Calculations with rSCAN, performed in VASP, provide the maximum atomic spin moment, volume per atom and density of the 10 crystals that contain nickel tabulated below. The mean atomic mass is obtained from the formula of each compound and is therefore not an outcome of the calculations.

```
crystal,structure,max. spin moment of an atom (μB),volume per atom (Å³),mean atomic mass (u),density (g/cm³)
EuNiGe3,I4mm,6.4,18.3,85.71,7.767
MnNi2Sb,Heusler,3.9,13.6,73.52,8.954
InNi3,Cu3Au type,0.3,12.6,72.72,9.561
NiCu,CsCl type,0.2,10.9,61.12,9.316
Fe3Co2Ni,P-3m1,3.0,11.4,57.35,8.376
Fe2CoNi,P4/mmm,3.0,11.4,57.33,8.386
Sr2FeNiO6,P4/mmm,3.1,11.0,38.58,5.820
ZnNi2O4,spinel,0.9,9.8,35.25,6.002
MgZnNi4O8,I-4,0.9,9.8,32.32,5.482
MgNi2O4,I4_1/a,0.8,9.8,29.38,4.970
```

A similar volume per atom does not imply a similar mean atomic mass. For NiCu and Sr2FeNiO6, the volume per atom is 10.9 Å³ and 11.0 Å³, respectively, while the mean atomic mass is 61.12 u and 38.58 u. Crystals with a larger volume per atom tend to have a higher mean atomic mass as well, although the relation is not strict. Against this tendency, Fe2CoNi has a larger volume per atom than NiCu (11.4 Å³ and 10.9 Å³) but a lower mean atomic mass (57.33 u and 61.12 u). Averaged over the 4 crystals that contain oxygen, the volume per atom is 10.1 Å³. The average for the other crystals is 13.0 Å³.